### Computed effective electron mass, band gap and mean nearest-neighbour distance across crystals of space group Fd-3m

This table gives the effective electron mass, band gap and mean nearest-neighbour distance of 11 crystals of space group Fd-3m as calculated with PBEsol in VASP. The mean atomic mass is given for reference and is obtained from the formula alone.

| crystal | mean atomic mass (u) | electron mass (mₑ) | band gap (eV) | mean nearest-neighbour distance (Å) |
|---|---|---|---|---|
| Hf3N4 | 84 | 0.25 | 0.78 | 2.0987 |
| La2Pt2O7 | 71 | 1.19 | 0.87 | 2.1057 |
| KTaO3 | 54 | 0.65 | 3.38 | 2.1330 |
| CuReO4 | 52 | 2.48 | 1.81 | 1.7938 |
| Lu2Ti2O7 | 51 | 0.94 | 2.52 | 1.9986 |
| Ca2Ta2O7 | 50 | 0.69 | 2.35 | 2.0508 |
| Lu2Si2O7 | 47 | 1.12 | 5.02 | 1.8824 |
| La2Si2O7 | 41 | 0.35 | 4.08 | 1.9558 |
| Sc2Zr2O7 | 35 | 0.65 | 1.70 | 2.0988 |
| Sc2Si2O7 | 23 | 1.71 | 3.81 | 1.8455 |
| SiO2 | 20 | 0.59 | 5.47 | 1.6100 |

The band gap spans from 0.78 eV for Hf3N4 to 5.47 eV for SiO2. As a rule, where the mean atomic mass is higher, the band gap is smaller. The mean atomic mass of KTaO3 is higher than that of Sc2Zr2O7, 54 u compared with 35 u, and still its band gap is larger: 3.38 eV for KTaO3, 1.70 eV for Sc2Zr2O7. Splitting the table into the 4 crystals that contain silicon and the rest gives mean band gap values of 4.59 eV and 1.92 eV.